### Results: density, Fermi velocity, density of states near the Fermi level and mean nearest-neighbour distance for crystals that contain lanthanum

Below are the density, Fermi velocity, density of states near the Fermi level and mean nearest-neighbour distance for 12 crystals that contain lanthanum. All values are my own calculations, done with PBEsol in GPAW.

```
crystal,density (g/cm³),mean Fermi velocity (×10⁵ m/s),DOS within 0.2 eV of the Fermi level (states/eV per atom),mean nearest-neighbour distance (Å)
SrLa (R-3m),4.58,2.5,1.705,3.82
LaY (WC type),5.76,2.8,1.836,3.57
LaSc (P4/mmm),5.33,3.9,1.084,3.37
LaAu (CsCl type),10.82,5.8,0.909,3.22
LaLuBiSb (R3m),8.64,6.2,0.168,3.09
LaCdCuAu (F-43m),10.09,4.6,0.879,3.01
LaGaIn (P-6m2),6.96,5.0,0.553,2.87
LaZnAl (P-6m2),5.57,3.1,0.957,2.84
LaZnPt2 (P4/mmm),13.24,6.2,0.419,2.80
LaPd2 (P6/mmm),8.92,4.2,0.615,2.80
LaZnGaPt (R3m),9.31,3.9,0.628,2.69
LaHfN2 (P4/mmm),9.80,7.7,0.259,2.44
```

On the whole, the Fermi velocity is lower where the density of states near the Fermi level is higher. LaAu and LaPd2 go against this. LaAu has the higher density of states near the Fermi level of the two, 0.909 states/eV per atom compared with 0.615 states/eV per atom, but its Fermi velocity, 5.8 ×10⁵ m/s, is higher than the 4.2 ×10⁵ m/s of LaPd2. The Fermi velocity ranges from 2.5 ×10⁵ m/s for SrLa to 7.7 ×10⁵ m/s for LaHfN2.